Calculated values of the Young's modulus, Poisson's ratio, mean nearest-neighbour distance and formation energy for 7 crystals that contain nitrogen are collected in the table. The calculations used MACE-MPA-0+D3(BJ) in MACE 0.3.16.

<table>
<tr><th>crystal</th><th>structure</th><th>Young's modulus (GPa)</th><th>Poisson's ratio</th><th>mean nearest-neighbour distance (Å)</th><th>formation energy (eV/atom)</th></tr>
<tr><td>YAlGaN3</td><td>P2_1</td><td>177.7</td><td>0.32</td><td>1.956</td><td>-1.264</td></tr>
<tr><td>SiGe2PbN4O2</td><td>P1</td><td>90.1</td><td>0.26</td><td>1.775</td><td>-0.664</td></tr>
<tr><td>Sc2AlInN4</td><td>Pmmm</td><td>338.6</td><td>0.24</td><td>2.157</td><td>-1.283</td></tr>
<tr><td>Sn3N4</td><td>P6_3/m</td><td>99.8</td><td>0.38</td><td>2.036</td><td>0.145</td></tr>
<tr><td>GaN</td><td>wurtzite</td><td>249.4</td><td>0.24</td><td>1.948</td><td>-0.637</td></tr>
<tr><td>ScAlB2N4</td><td>P-42m</td><td>232.5</td><td>0.34</td><td>1.728</td><td>-0.956</td></tr>
<tr><td>Y7ScIn4N12</td><td>I4/mmm</td><td>259.9</td><td>0.23</td><td>2.368</td><td>-1.192</td></tr>
</table>

For the Poisson's ratio, the extremes are Sn3N4 at 0.38 and Y7ScIn4N12 at 0.23. In most cases, a crystal with a higher Young's modulus has a lower Poisson's ratio. ScAlB2N4 goes against this tendency. Its Young's modulus is higher than that of SiGe2PbN4O2 (232.5 GPa against 90.1 GPa), yet its Poisson's ratio, 0.34, is higher than the 0.26 of SiGe2PbN4O2.

Some of the crystals here exist only on paper, and calculations such as these do not reveal which of them can be made.